**Crystals that contain manganese: elastic constant C44 and Poisson's ratio**

The table below lists the elastic constant C44 and Poisson's ratio of 11 crystals that contain manganese, calculated with SevenNet-l3i5 in SevenNet 0.13.0.

| crystal | structure | C44 (GPa) | Poisson's ratio |
|---|---|---|---|
| MnAlFe2 | Heusler | 118.99 | 0.344 |
| MnNiP2 | P-3m1 | 99.24 | 0.378 |
| MnPt | P4/mmm | 90.50 | 0.383 |
| V2MnRu | P4/mmm | 66.11 | 0.387 |
| MnFeNi2 | P-6m2 | 53.00 | 0.297 |
| ZrTiMn2O6 | R3 | 40.09 | 0.349 |
| MnNiBi2 | P-3m1 | 39.17 | 0.339 |
| Na2MnZnO4 | P-6m2 | 33.03 | 0.334 |
| MnPtSb | half-Heusler | 30.14 | 0.408 |
| Ta2MnFe | P4/mmm | 27.98 | 0.430 |
| CaLi2Mn3O8 | R-3m | 25.26 | 0.275 |

Sorting by Poisson's ratio does not sort the crystals by elastic constant C44 in any clear way, so the two seem unrelated in this table. A similar Poisson's ratio does not mean a similar elastic constant C44. MnAlFe2 and MnNiBi2 have a Poisson's ratio of 0.344 and 0.339, but an elastic constant C44 of 118.99 GPa and 39.17 GPa. Mean Poisson's ratio: 0.319 for the 3 crystals that contain oxygen, 0.371 for all others.